Listed are 11 crystals that contain aluminium together with their volume per atom, formation energy and density. The values were calculated in GPAW 26.7.0 with RPBE+D3.

| crystal | volume per atom (Å³) | formation energy (eV/atom) | density (g/cm³) |
|---|---|---|---|
| AlP (R-3m) | 21.193 | -0.37 | 2.27 |
| AlP (zinc blende) | 20.654 | -0.65 | 2.33 |
| Al2PN (P3m1) | 15.155 | -0.65 | 2.71 |
| Li2LaAl (Heusler) | 21.793 | -0.28 | 3.42 |
| AlGaPN (Pmc2_1) | 15.560 | -0.54 | 3.78 |
| AlGaSe3 (Cc) | 25.211 | -0.75 | 4.39 |
| AlGaO3 (R3c) | 9.491 | -2.32 | 5.06 |
| Al2GaInO6 (R3) | 10.061 | -2.22 | 5.52 |
| AlInO3 (R32) | 10.909 | -2.11 | 5.78 |
| AlInO3 (R3c) | 10.566 | -2.15 | 5.97 |
| AlGaIn2O6 (R3) | 11.278 | -1.85 | 6.22 |

Taken as a whole, the data suggest that a larger volume per atom is usually accompanied by a higher formation energy. One departure from this pattern concerns AlGaSe3 and AlGaPN. The volume per atom of AlGaSe3 is larger (25.211 Å³ against 15.560 Å³), while its formation energy is lower (-0.75 eV/atom against -0.54 eV/atom). A mean volume per atom of 10.461 Å³ is found for the 5 entries that contain oxygen, compared with 19.928 Å³ for the rest of the table. Of all entries, the volume per atom is largest for AlGaSe3 and smallest for AlGaO3, the values being 25.211 Å³ and 9.491 Å³ respectively.